This table holds calculated minimum direct gap and formation energy of 10 crystals of three elements. Method: r2SCAN, program: GPAW. The atomic mass column is taken from the chemical formula alone.

| crystal | minimum direct gap (eV) | mean atomic mass (u) | formation energy (eV/atom) |
|---|---|---|---|
| LuTaO4 (Pc) | 4.12 | 69.99 | -3.4851 |
| LiHS (Pmc2_1) | 3.97 | 13.34 | -0.8800 |
| Li7TaAs4 (C2/c) | 2.06 | 44.10 | -0.8152 |
| Cd6Se5S (Cm) | 1.04 | 91.78 | -0.7631 |
| Cd4HgSe5 (P6_3mc) | 0.58 | 104.51 | -0.6583 |
| Mg3AsP (Cmme) | 1.02 | 35.76 | -0.6249 |
| ZnPbS2 (P-4m2) | 1.92 | 84.17 | -0.6206 |
| HgPb5S6 (P-6m2) | 1.57 | 119.08 | -0.4889 |
| In7As2P5 (C2) | 0.73 | 79.18 | -0.3881 |
| Si14GeSn (P-4m2) | 0.50 | 36.53 | 0.0446 |

The largest minimum direct gap belongs to LuTaO4 (4.12 eV), the smallest to Si14GeSn (0.50 eV). Crystals with a higher formation energy mostly have a smaller minimum direct gap. HgPb5S6 does not fit this trend. Its formation energy is higher than that of Cd4HgSe5 (-0.4889 eV/atom against -0.6583 eV/atom), yet its minimum direct gap is larger (1.57 eV against 0.58 eV).